Band gap, ionisation energy and electron affinity for a set of films that contain germanium

The table below lists the band gap, ionisation energy and electron affinity of 12 films that contain germanium. I calculate all values with WC in GPAW. The geometries are those relaxed with r2SCAN, a separate step with another method.

```
crystal,crystal structure,film,band gap (eV),ionisation energy (eV),electron affinity (eV)
GePb3C2(11-20),P3m1,5.9 Å,0.4,4.034,3.627
Si4GeSn(010),Imm2,"6.0 Å, H-capped",0.9,4.151,3.229
GePb2C(11-20),R3m,4.0 Å,0.5,4.348,3.877
SiGe(010),Cm,"7.9 Å, H-capped",1.2,4.447,3.291
Ge2BiSbTe5(010),Cm,9.1 Å,0.2,4.524,4.363
Si3GeSn2(11-20),P3m1,"6.1 Å, H-capped",1.4,4.668,3.275
GeSnTeSe(11-20),R3m,4.2 Å,0.9,4.769,3.882
MgGeO3(001),Pnma,5.0 Å,2.3,6.173,3.847
ZrGeO4(010),P2_1/c,7.0 Å,2.8,7.389,4.616
TiGeO4(010),Cmmm,13.0 Å,1.3,7.747,6.433
SiGeO4(100),Cmmm,9.2 Å,2.5,7.758,5.242
GeO2(0001),P3_221,7.6 Å,2.9,8.199,5.345
```

The band gap and the ionisation energy mostly go together. A larger band gap usually comes with a higher ionisation energy. Compare Si4GeSn(010) with Ge2BiSbTe5(010). The band gap is 0.9 eV for Si4GeSn(010) and 0.2 eV for Ge2BiSbTe5(010). The ionisation energy is 4.151 eV and 4.524 eV. So Si4GeSn(010) has the larger band gap and yet the lower ionisation energy.